Films that contain antimony: mean nearest-neighbour distance, density of states near the Fermi level, surface energy and work function

The table lists mean nearest-neighbour distance, density of states near the Fermi level, surface energy and work function for 16 films that contain antimony, calculated with PBEsol in the unnamed code.

| crystal | crystal structure | film | mean nearest-neighbour distance (Å) | DOS within 0.2 eV of the Fermi level (states/eV per atom) | surface energy (J/m²) | work function (eV) |
|---|---|---|---|---|---|---|
| Sc2Sb(101) | P4/nmm | 7.3 Å | 2.83 | 1.3 | 1.55 | 2.6 |
| Zr2Sb(100) | I4/mmm | 4.1 Å | 2.91 | 1.3 | 1.66 | 3.7 |
| ThSb2(100) | P4/nmm | 8.7 Å | 3.07 | 0.7 | 1.12 | 4.8 |
| YScSb(100) | P4/nmm | 4.3 Å | 2.99 | 1.7 | 1.29 | 3.3 |
| ThSb(001) | rock salt | 9.4 Å | 3.07 | 0.6 | 0.73 | 3.3 |
| MnRhSb(110) | half-Heusler | 6.4 Å | 2.56 | 1.0 | 1.46 | 4.5 |
| GeSb2Te4(10-11) | R-3m | 7.6 Å | 2.82 | 0.5 | 0.34 | 4.6 |
| PaSb2(100) | P4/nmm | 6.4 Å | 3.01 | 1.5 | 1.24 | 3.9 |
| Ba2SrPt3Sb3(10-10) | R32 | 9.1 Å | 2.78 | 0.5 | 0.76 | 3.4 |
| SrCu2Sb2(110) | P4/nmm | 9.0 Å | 2.70 | 0.4 | 0.71 | 4.1 |
| CoSbS(100) | Pmn2_1 | 9.0 Å | 2.23 | 0.7 | 1.28 | 4.8 |
| ZnSiSb2(11-20) | R3m | 6.4 Å | 2.55 | 0.5 | 0.44 | 4.9 |
| In2AuSb3(010) | Imm2 | 7.0 Å | 2.75 | 1.0 | 0.53 | 4.8 |
| InSb(100) | I-4m2 | 14.5 Å | 2.98 | 0.5 | 0.41 | 4.3 |
| GaPd2Sb(100) | Pmn2_1 | 5.6 Å | 2.53 | 0.6 | 1.17 | 4.6 |
| La2SbTe3(100) | P4/nmm | 4.4 Å | 3.08 | 0.5 | 0.63 | 5.1 |

A higher density of states near the Fermi level mostly goes with a higher surface energy in this table. In2AuSb3(010) and Ba2SrPt3Sb3(10-10) do not follow this tendency. In2AuSb3(010) has the higher density of states near the Fermi level (1.0 states/eV per atom against 0.5 states/eV per atom), but its surface energy is lower (0.53 J/m² against 0.76 J/m²).